Data on crystals of three elements: heat capacity at 300 K and entropy at 298 K

This table gives heat capacity at 300 K and entropy at 298 K for 11 crystals of three elements. They were computed in Quantum ESPRESSO at the PBE level.

```
crystal,structure,isobaric heat capacity at 300 K (J/(K·mol of atoms)),entropy at 298 K (J/(K·mol of atoms))
Na2BrCl,P4/mmm,26.1,42
YScCu2,Heusler,25.1,41
CsCdF3,cubic perovskite,23.9,38
CaPbS2,P4/mmm,24.5,38
CsCaF3,cubic perovskite,23.6,35
Al2SbAs,P-4m2,22.7,31
CaMgS2,P4/mmm,24.1,30
NaLiS,half-Heusler,23.9,29
AlBAs2,P-4m2,20.6,23
MgZnO2,P4/mmm,21.0,20
B2AsN,P-4m2,15.4,11
```

- The highest entropy at 298 K in the table belongs to Na2BrCl, at 42 J/(K·mol of atoms), and the lowest to B2AsN, at 11 J/(K·mol of atoms).
- Across the table, the entropy at 298 K tends to be higher in crystals whose heat capacity at 300 K is higher.
- Compare CaMgS2 and CsCaF3: the heat capacity at 300 K is 24.1 J/(K·mol of atoms) for CaMgS2 and 23.6 J/(K·mol of atoms) for CsCaF3, while the entropy at 298 K is 30 J/(K·mol of atoms) and 35 J/(K·mol of atoms). So the crystal with the higher heat capacity at 300 K here has the lower entropy at 298 K.
- The same holds for NaLiS and Al2SbAs: although the heat capacity at 300 K of NaLiS is higher, at 23.9 J/(K·mol of atoms) against 22.7 J/(K·mol of atoms) for Al2SbAs, the entropy at 298 K of NaLiS is lower, at 29 J/(K·mol of atoms) against 31 J/(K·mol of atoms).